We used UPET 0.3.1 with PET-OMAD-S to calculate the defect formation energy and outward shift of the neighbours of 16 carbon vacancies, and the table summarizes what came out.

| crystal | crystal structure | defect | defect formation energy (eV) | mean outward shift of neighbours (Å) |
|---|---|---|---|---|
| TaC | P6_3mc | C vacancy (site 2 of 2), cell of 31 atoms | 1.09 | −0.177 |
| TiTa2C3 | Immm | C vacancy (site 2 of 2), cell of 29 atoms | 0.71 | 0.079 |
| Ta7NbC8 | C2/m | C vacancy (site 3 of 4), cell of 31 atoms | 0.45 | 0.060 |
| Ta2C | CdI2 type | C vacancy, −1.5% biaxial strain in the (0001) plane, cell of 26 atoms | 2.42 | 0.029 |
| GePb4C3 | P-4m2 | C vacancy (site 1 of 2), cell of 31 atoms | −2.73 | −0.219 |
| Ti3TlC | Pm-3m | C vacancy, cell of 34 atoms | 2.61 | −0.025 |
| HfTi3C2N2 | Pmm2 | C vacancy (next to 6 Ti), cell of 31 atoms | 1.61 | 0.108 |
| WSiC2 | P3m1 | C vacancy (next to 4 W), cell of 31 atoms | 0.00 | −0.237 |
| Si8GeC7 | Pm | C vacancy (site 1 of 7), cell of 31 atoms | 2.92 | 0.019 |
| Ti2GaC | P6_3/mmc | C vacancy, cell of 31 atoms | 3.13 | 0.053 |
| Hf8C5 | R-3m | C vacancy (site 1 of 3), cell of 25 atoms | 2.86 | 0.049 |
| NbC | I4/mmm | C vacancy, +1.6% biaxial strain in the (001) plane, cell of 31 atoms | −1.30 | 0.123 |
| Zr2HfCN2 | P3m1 | C vacancy, cell of 23 atoms | 1.87 | 0.064 |
| ScTaC2 | P6_3/mmc | C vacancy, cell of 31 atoms | −0.03 | 0.049 |
| HfTiCN | R3m | C vacancy, cell of 27 atoms | 1.76 | 0.090 |
| Hf3TiC2N2 | P4mm | C vacancy (next to 5 Hf and 1 Ti), cell of 31 atoms | 1.87 | 0.065 |

Of all the crystals listed, the C vacancy in NbC has the largest outward shift of the neighbours (0.123 Å) and the C vacancy in WSiC2 the smallest (−0.237 Å). We see no clear connection between the defect formation energy and the outward shift of the neighbours among these crystals. The defects are neutral, and their energies are for atoms exchanged with the pure elements.